# Minimum direct gap, electron affinity and ionisation energy of films with (001) faces

So what we're looking at is minimum direct gap, electron affinity and ionisation energy for 8 films with (001) faces, all calculated with HSEsol in VASP. Before these calculations, the crystal structures had already been relaxed with PBEsol.

```json
[
  {"crystal": "TiO2(001)", "crystal structure": "P4_2/mnm", "film": "5.9 Å", "minimum direct gap (eV)": 4.22, "electron affinity (eV)": 3.7, "ionisation energy (eV)": 7.92},
  {"crystal": "SnTe(001)", "crystal structure": "rock salt", "film": "15.7 Å", "minimum direct gap (eV)": 0.50, "electron affinity (eV)": 3.8, "ionisation energy (eV)": 4.30},
  {"crystal": "BaH2(001)", "crystal structure": "Pnma", "film": "7.8 Å", "minimum direct gap (eV)": 3.50, "electron affinity (eV)": 0.9, "ionisation energy (eV)": 4.35},
  {"crystal": "BeO(001)", "crystal structure": "P4_2/mnm", "film": "4.0 Å", "minimum direct gap (eV)": 6.36, "electron affinity (eV)": 1.6, "ionisation energy (eV)": 7.97},
  {"crystal": "RhAsTe(001)", "crystal structure": "P2_13", "film": "6.2 Å", "minimum direct gap (eV)": 0.80, "electron affinity (eV)": 4.5, "ionisation energy (eV)": 5.22},
  {"crystal": "LiCl(001)", "crystal structure": "rock salt", "film": "5.1 Å", "minimum direct gap (eV)": 7.15, "electron affinity (eV)": 1.1, "ionisation energy (eV)": 8.12},
  {"crystal": "PbS(001)", "crystal structure": "rock salt", "film": "14.7 Å", "minimum direct gap (eV)": 1.16, "electron affinity (eV)": 3.5, "ionisation energy (eV)": 4.65},
  {"crystal": "PbF2(001)", "crystal structure": "P2_12_12_1", "film": "12.1 Å", "minimum direct gap (eV)": 5.60, "electron affinity (eV)": 2.0, "ionisation energy (eV)": 7.45}
]
```

For electron affinity, the two ends are RhAsTe(001) at 4.5 eV and BaH2(001) at 0.9 eV. A crystal with a larger minimum direct gap here usually has a smaller electron affinity, though it isn't a strict rule. If you compare BeO(001) with BaH2(001), it goes against the trend. BeO(001) has the larger minimum direct gap (6.36 eV against 3.50 eV), and still its electron affinity (1.6 eV) is larger than that of BaH2(001) (0.9 eV).